For 9 manganese-doped crystals, the distance to the site's neighbours, maximum atomic spin moment and density of states near the Fermi level were calculated with r2SCAN using the unnamed code, and the results are collected in the table.

| crystal | crystal structure | defect | mean distance to neighbours (Å) | max. spin moment of an atom (μB) | DOS within 0.4 eV of the Fermi level (states/eV per atom) |
|---|---|---|---|---|---|
| Ni | fcc | Mn-doped, cell of 27 atoms | 2.472 | 3.4 | 1.1 |
| FePt3 | P4/mmm | Mn-doped, cell of 32 atoms | 2.766 | 4.2 | 0.7 |
| V3Al2WC2 | P3m1 | Mn-doped, cell of 32 atoms | 2.039 | 2.8 | 0.5 |
| GaFe3 | Cu3Au type | Mn-doped, cell of 32 atoms | 2.592 | 3.0 | 0.5 |
| WN | WC type | Mn-doped, cell of 36 atoms | 2.235 | 3.6 | 0.5 |
| IrO2 | P4_2/mnm | Mn-doped, cell of 24 atoms | 1.921 | 2.6 | 0.4 |
| Ti3NbAl2N2 | P3m1 | Mn-doped, cell of 32 atoms | 2.132 | 3.5 | 0.4 |
| Mg2Pt | I4/mcm | Mn-doped, cell of 24 atoms | 2.676 | 4.3 | 0.3 |
| CuAsS | Pnma | Mn-doped, cell of 24 atoms | 2.443 | 4.2 | 0.1 |

Crystals with a larger maximum atomic spin moment mostly had a larger distance to the site's neighbours as well. The tendency did not hold for Mn-doped WN and Mn-doped GaFe3. Although the maximum atomic spin moment of Mn-doped WN was larger (3.6 μB, compared with 3.0 μB), its distance to the site's neighbours came out smaller (2.235 Å, compared with 2.592 Å). Of the crystals in the table, Mn-doped FePt3 had the largest distance to the site's neighbours, at 2.766 Å, and Mn-doped IrO2 the smallest distance to the site's neighbours, at 1.921 Å.